### Crystals of space group I-42d: elastic constant C13, elastic constant C44, volume per atom and minimum optical phonon frequency

Below are the calculated elastic constant C13, elastic constant C44, volume per atom and minimum optical phonon frequency of 11 crystals of space group I-42d. The calculations used MACE-MPA-0 as implemented in MACE 0.3.16.

```
crystal  C13 (GPa)  C44 (GPa)  volume per atom (Å³)  min. optical phonon at Γ (cm⁻¹)
ZnSnSb2       39.2         23                  32.2                               42
InSn3         24.1          4                  28.3                               16
SiSe2         21.3         21                  27.5                               59
GeS2          20.1         21                  25.3                               85
CuSnAs2       51.4         26                  24.8                               66
CdGeP2        55.1         30                  23.2                               56
LiGaS2        39.3         35                  20.6                              115
SiO2          14.1         21                  15.8                              120
Al2CS         95.6         81                  15.1                              148
Mg2GeO4       76.5         61                  12.6                              110
AgBO2        135.3         84                   9.5                              108
```

There is a general tendency for a higher minimum optical phonon frequency to go with a smaller volume per atom. A departure from this pattern is seen for SiO2 and AgBO2. Their minimum optical phonon frequencies are 120 cm⁻¹ and 108 cm⁻¹, so SiO2 has the higher minimum optical phonon frequency, but the volumes per atom are 15.8 Å³ and 9.5 Å³, so the volume per atom of SiO2 is larger.